What we had here were 12 crystals of two elements, and for each of them we calculated the formation energy and mean nearest-neighbour distance with PBEsol, using GPAW.

| crystal | structure | formation energy (eV/atom) | mean nearest-neighbour distance (Å) |
|---|---|---|---|
| MgTe3 | P-42_1m | -0.2282 | 2.85 |
| Hf3Pt | P6_3/mmc | -0.3811 | 2.90 |
| CrB4 | Pnnm | -0.3479 | 1.79 |
| SnF2 | P4_12_12 | -2.2386 | 2.11 |
| ZnTe | rock salt | -0.1631 | 2.82 |
| V13Co3 | P4/mmm | -0.1205 | 2.51 |
| ZrS2 | P4_2/nmc | -1.4239 | 2.54 |
| SiB4 | R-3m | 0.2374 | 1.84 |
| FeTe | zinc blende | 0.4336 | 2.50 |
| Ge5C3 | Pmm2 | 0.5102 | 2.06 |
| Be2Os | P6_3/mmc | -0.2445 | 2.27 |
| BaS2 | C2/c | -1.4826 | 2.45 |

For formation energy, the range ran from -2.2386 eV/atom for SnF2 up to 0.5102 eV/atom for Ge5C3. Here mean nearest-neighbour distance did not follow formation energy in either direction in any clear way.